**Computed values of volume per atom and density for crystals of space group R3m that contain arsenic**

Calculations with PET-OMAD-S+D3(BJ) in UPET were carried out for 7 crystals of space group R3m that contain arsenic, and the resulting volume per atom and density are tabulated below. The column of mean atomic masses was derived from the formulas, not from the calculations.

```
crystal    mean atomic mass (u)  volume per atom (Å³)  density (g/cm³)
Al5AsP4                      33                 20.40            2.716
AlBAsN                       32                 12.09            4.351
GaAlAs2                      62                 22.14            4.622
Al3In2As5                    69                 24.22            4.698
Al2In3As5                    77                 25.26            5.083
AlB3SbAs3                    51                 16.55            5.092
BiAsTe2Se                   124                 26.74            7.675
```

Crystals with a higher mean atomic mass are generally found to have a higher density as well, although the trend is not followed in every case. An exception to this is found in Al3In2As5 and AlB3SbAs3. The mean atomic mass of Al3In2As5 is higher (69 u against 51 u), yet its density is lower, at 4.698 g/cm³ compared with 5.092 g/cm³.

That Al3In2As5 is less dense than AlB3SbAs3 follows from the volumes per atom, 24.22 Å³ and 16.55 Å³. The larger volume of Al3In2As5 outweighs the effect of its heavier atoms. The highest density in the table is found for BiAsTe2Se, at 7.675 g/cm³, and the lowest density for Al5AsP4, at 2.716 g/cm³.